**Young's modulus, minimum optical phonon frequency and elastic constant C44 of crystals that contain indium**

This table covers Young's modulus, minimum optical phonon frequency and elastic constant C44 for 10 crystals that contain indium. The numbers come from calculations. They were run in UPET with PET-OMat-S.

```
crystal	Young's modulus (GPa)	min. optical phonon at Γ (cm⁻¹)	C44 (GPa)
Al4In2As5P (P3m1)	44.13	25.5	9.0
Ga3In3Sb2P4 (P3m1)	69.11	25.9	24.4
In3AsPN (P3m1)	70.63	40.8	25.0
LuMgGa3In3 (P-4m2)	36.79	52.4	7.1
MnIn2FeCu4 (R-3m)	68.36	52.8	20.9
AlInP2 (R3m)	92.68	72.8	32.2
Sc4Al2InN7 (R3m)	300.26	79.6	106.2
TaInCoRu (P4mm)	183.95	104.8	76.3
MnCrInCu (P4mm)	92.76	109.9	68.1
Sc4InN5 (I4/m)	313.98	165.3	143.9
```

The minimum optical phonon frequency tends to follow the elastic constant C44. Crystals whose elastic constant C44 is higher mostly have a minimum optical phonon frequency that is higher. Ga3In3Sb2P4 and LuMgGa3In3 break this trend. Ga3In3Sb2P4 has the higher elastic constant C44 of the two, 24.4 GPa against 7.1 GPa. Yet its minimum optical phonon frequency is lower: 25.9 cm⁻¹ against 52.4 cm⁻¹.

Sc4InN5 has the highest minimum optical phonon frequency in the table, at 165.3 cm⁻¹. Al4In2As5P has the lowest, at 25.5 cm⁻¹. Averages help here. The 4 crystals that contain phosphorus reach a mean minimum optical phonon frequency of 41.2 cm⁻¹. The rest give a mean of 94.1 cm⁻¹.

Calculations like these leave one question open. Can each crystal actually be made? They do not say, and some crystals here are only predicted.